### Calculated change in volume per atom and distance to the site's neighbours for point defects in crystals that contain oxygen

The table lists the change in volume per atom and distance to the site's neighbours of 8 point defects in crystals that contain oxygen. All values were calculated with MACE-MPA-0 in MACE 0.3.16.

\begin{tabular}{lrrrr}
\hline
crystal & crystal structure & defect & change in volume (\%) & mean distance to neighbours (Å) \\
\hline
In2O3 & R-3c & 25\% Ge & -4.847 & 2.000 \\
Cu2O & Pn-3m & 25\% F & -1.688 & 2.266 \\
Mg4TiSiO8 & P3m1 & 6.25\% F & 0.769 & 2.059 \\
Sc6TeO12 & R-3 & Y-doped, cell of 38 atoms & 1.651 & 2.272 \\
LaTaO4 & Cmc2\_1 & P-doped, cell of 24 atoms & 2.362 & 2.370 \\
CaTa4O11 & P6\_322 & Se-doped, cell of 32 atoms & 2.591 & 2.584 \\
LiInO2 & I4\_1/amd & Hg-doped, cell of 32 atoms & 4.492 & 2.400 \\
LiTaO3 & Cmcm & 16.7\% F & 11.373 & 2.737 \\
\hline
\end{tabular}

Of all entries, LiTaO3 with 16.7% F has the largest change in volume per atom: 11.373 %. At the other end is In2O3 with 25% Ge, with -4.847 %. There is a positive tendency. Where the change in volume per atom is larger, the distance to the site's neighbours is mostly larger too. Compare Mg4TiSiO8 with 6.25% F and Cu2O with 25% F. The change in volume per atom of Mg4TiSiO8 with 6.25% F is larger: 0.769 % against -1.688 %. But its distance to the site's neighbours is smaller: 2.059 Å against 2.266 Å.